**Calculated values of mean nearest-neighbour distance, minimum optical phonon frequency and Debye temperature for a set of crystals of space group Cm that contain oxygen**

Here you will find 18 crystals of space group Cm that contain oxygen together with their mean nearest-neighbour distance, minimum optical phonon frequency and Debye temperature. Every value comes from a MACE-MPA-0 calculation run in MACE 0.3.16.

```
crystal,mean nearest-neighbour distance (Å),min. optical phonon at Γ (cm⁻¹),elastic Debye temperature (K)
MgZn2HgO4,2.03,33.8,302.07
Sc2GeSnO7,1.89,35.3,440.81
Ti2SnPb3O9,2.02,40.4,309.47
Ta3NbN4O4,1.96,46.2,406.30
ZnCdGe2O4,1.97,46.6,182.10
Mg2Zn5CdO8,2.01,53.9,378.62
GdGa2InO6,1.97,58.4,376.19
Al3In2CuO8,1.90,59.0,501.40
Hf2Si2SO7,1.75,61.2,441.55
MgZn2CdO4,2.02,66.1,344.95
ZnSiO3,1.75,69.3,483.41
LuAlGa2O6,1.87,71.6,474.41
HfGe2SnO8,1.94,82.6,442.06
Y2TaSbO8,2.02,84.1,466.48
NbGa2SbO8,1.92,86.7,466.80
Y2ZrSiO7,1.87,94.0,409.58
MgTi2ZnO6,1.87,102.7,513.77
TiSiN2O,1.73,130.8,605.47
```

There is a general trend in the table for the mean nearest-neighbour distance to be smaller where the Debye temperature is higher. An example that goes the other way: the Debye temperature of Al3In2CuO8 (501.40 K) is higher than that of Hf2Si2SO7 (441.55 K), and still Al3In2CuO8 has a larger mean nearest-neighbour distance, 1.90 Å compared with 1.75 Å. The 3 crystals that contain cadmium have a mean Debye temperature of 301.89 K. The others average 442.65 K.